Calculated formation energy and refractive index of crystals of space group I4/m

The table lists the formation energy and refractive index of 10 crystals of space group I4/m, calculated with r2SCAN in the unnamed code.

```
crystal    formation energy (eV/atom)  long-wavelength refractive index
Sr2ZrTiO6                      −3.514                             2.200
Sr4CaO5                        −3.008                             1.877
Ba4CaO5                        −2.794                             1.968
Sr2ZnWO6                       −2.709                             2.095
Sc4InN5                        −1.719                             2.952
Al2TeSe4                       −0.726                             2.753
In2TeS4                        −0.522                             2.635
Al2Te5                         −0.402                             3.207
Ga2Te5                         −0.299                             3.476
Tl2TeS4                        −0.130                             2.994
```

The formation energy ranges from −3.514 eV/atom for Sr2ZrTiO6 to −0.130 eV/atom for Tl2TeS4. Crystals with a higher refractive index mostly have a higher formation energy. Sr2ZrTiO6 and Ba4CaO5 go against it. Although the refractive index of Sr2ZrTiO6 (2.200) is higher than that of Ba4CaO5 (1.968), its formation energy (−3.514 eV/atom) is lower than the −2.794 eV/atom of Ba4CaO5. Another exception follows from Sc4InN5 and In2TeS4. Although Sc4InN5 has a higher refractive index (2.952, against 2.635 for In2TeS4), its formation energy is lower: −1.719 eV/atom against −0.522 eV/atom. Split the table: 4 crystals contain oxygen, with a mean formation energy of −3.006 eV/atom. The others average −0.633 eV/atom.